## Longitudinal speed of sound, bulk modulus, mean nearest-neighbour distance and shear modulus for a set of crystals that contain iodine

This table holds calculated values for 8 crystals that contain iodine. It gives their longitudinal speed of sound, bulk modulus, mean nearest-neighbour distance and shear modulus. PET-OMAD-S in UPET was used.

```json
[
  {"crystal": "Cs3NaI4 (Pm-3m)", "longitudinal speed of sound (km/s)": 2.108, "bulk modulus (GPa)": 11, "mean nearest-neighbour distance (Å)": 3.7217, "shear modulus (GPa)": 4.58},
  {"crystal": "Cu4ICl3 (P-43m)", "longitudinal speed of sound (km/s)": 3.833, "bulk modulus (GPa)": 57, "mean nearest-neighbour distance (Å)": 2.3353, "shear modulus (GPa)": 11.86},
  {"crystal": "CsRbAg4I6 (Amm2)", "longitudinal speed of sound (km/s)": 1.818, "bulk modulus (GPa)": 10, "mean nearest-neighbour distance (Å)": 2.9744, "shear modulus (GPa)": 5.02},
  {"crystal": "K2ICl (P4/mmm)", "longitudinal speed of sound (km/s)": 3.044, "bulk modulus (GPa)": 15, "mean nearest-neighbour distance (Å)": 3.3443, "shear modulus (GPa)": 7.36},
  {"crystal": "Na4I3Br (Pm-3m)", "longitudinal speed of sound (km/s)": 2.837, "bulk modulus (GPa)": 17, "mean nearest-neighbour distance (Å)": 3.1529, "shear modulus (GPa)": 9.46},
  {"crystal": "Na4IF3 (Pm-3m)", "longitudinal speed of sound (km/s)": 4.190, "bulk modulus (GPa)": 29, "mean nearest-neighbour distance (Å)": 2.7125, "shear modulus (GPa)": 16.29},
  {"crystal": "Cs3RbI4 (Pm-3m)", "longitudinal speed of sound (km/s)": 1.963, "bulk modulus (GPa)": 9, "mean nearest-neighbour distance (Å)": 3.7797, "shear modulus (GPa)": 4.00},
  {"crystal": "AgAuI2 (P3m1)", "longitudinal speed of sound (km/s)": 2.599, "bulk modulus (GPa)": 40, "mean nearest-neighbour distance (Å)": 2.7713, "shear modulus (GPa)": 5.80}
]
```

The bulk modulus and the mean nearest-neighbour distance tend to move in opposite directions. A higher bulk modulus mostly goes with a smaller mean nearest-neighbour distance. K2ICl is an exception. Its bulk modulus is higher than that of CsRbAg4I6 (15 GPa against 10 GPa). But its mean nearest-neighbour distance is larger: 3.3443 Å against 2.9744 Å. The mean nearest-neighbour distance ranges from 2.3353 Å for Cu4ICl3 to 3.7797 Å for Cs3RbI4.